Calculated maximum zone-centre phonon frequency without LO shift, lattice parameter a and density of crystals of space group Imm2 that contain arsenic

The table lists the maximum zone-centre phonon frequency without LO shift, lattice parameter a and density of 11 crystals of space group Imm2 that contain arsenic, all calculated with LDA in CP2K.

| crystal | max. phonon at Γ, no LO shift (cm⁻¹) | a (Å) | density (g/cm³) |
|---|---|---|---|
| Al3BiAsP | 401.03 | 4.082 | 4.6 |
| Al3AsP2 | 440.25 | 3.888 | 2.9 |
| In3As2P | 315.14 | 4.228 | 5.4 |
| GaIn2SbAs2 | 252.75 | 4.282 | 5.7 |
| AlIn4AsP4 | 406.56 | 4.100 | 4.7 |
| AlGa2As3 | 364.39 | 3.983 | 4.9 |
| In3BiAsP | 287.99 | 4.360 | 6.2 |
| AlIn2AsN2 | 669.19 | 3.651 | 5.9 |
| Ga3BiAsP | 331.97 | 4.065 | 6.1 |
| Al3SbAs2 | 358.72 | 4.096 | 4.0 |
| Al3As2P | 425.31 | 3.936 | 3.4 |

- The lattice parameter a ranges from 3.651 Å for AlIn2AsN2 to 4.360 Å for In3BiAsP.
- Crystals with a larger lattice parameter a mostly have a lower maximum zone-centre phonon frequency without LO shift.
- The tendency does not hold for AlIn4AsP4 and Ga3BiAsP. Of the two, AlIn4AsP4 has the larger lattice parameter a (4.100 Å against 4.065 Å), while its maximum zone-centre phonon frequency without LO shift is higher: 406.56 cm⁻¹ against 331.97 cm⁻¹.
- Of the entries, 7 contain aluminium, and their mean lattice parameter a is 3.962 Å, compared with 4.234 Å for the remaining crystals.
- Down one group of the periodic table, the series Al3BiAsP 4.082 Å, Ga3BiAsP 4.065 Å, In3BiAsP 4.360 Å shows a lattice parameter a that goes up at some steps and down at others.